**Table of calculated elastic constant C44, minimum optical phonon frequency and volume per atom: crystals of space group R3m**

Listed below are 16 crystals of space group R3m together with their elastic constant C44, minimum optical phonon frequency and volume per atom. Each value comes from a calculation with PET-OMat-S in UPET 0.3.1.

| crystal | C44 (GPa) | min. optical phonon at Γ (cm⁻¹) | volume per atom (Å³) |
|---|---|---|---|
| In4BSb5 | 18.08 | 24 | 32.784 |
| Co3Sn2SeS | 58.20 | 96 | 16.278 |
| AlCdSbS | 19.09 | 44 | 28.127 |
| AlIn6Sb3As4 | 19.69 | 21 | 31.662 |
| ZrTiSiN | 30.74 | 145 | 14.184 |
| Ni3Sn2PCl | 29.87 | 84 | 16.847 |
| Si7Ge2C | 52.86 | 66 | 18.914 |
| Ta3V8W | 59.30 | 89 | 14.925 |
| ZnSiN2 | 77.27 | 175 | 10.762 |
| In3Pd3Sn2 | 11.96 | 38 | 22.433 |
| YSc2Al2N5 | 115.81 | 98 | 10.909 |
| VGa3O7 | 53.19 | 31 | 12.476 |
| ZnGeN2 | 68.91 | 122 | 11.949 |
| Si7Sn3 | 37.42 | 45 | 24.706 |
| MgCd4Se5 | 13.50 | 25 | 29.292 |
| TiNbPC | 131.86 | 200 | 13.369 |

The elastic constant C44 ranges from 11.96 GPa for In3Pd3Sn2 to 131.86 GPa for TiNbPC. The elastic constant C44 and the volume per atom mostly move in opposite directions. A crystal with a higher elastic constant C44 usually has a smaller volume per atom. Compare AlIn6Sb3As4 and In3Pd3Sn2: the elastic constant C44 is higher for AlIn6Sb3As4 (19.69 GPa as opposed to 11.96 GPa), yet the volume per atom of AlIn6Sb3As4 is larger, at 31.662 Å³ against 22.433 Å³. The mean elastic constant C44 is 16.58 GPa for the 3 crystals that contain indium, and 57.54 GPa for all the others.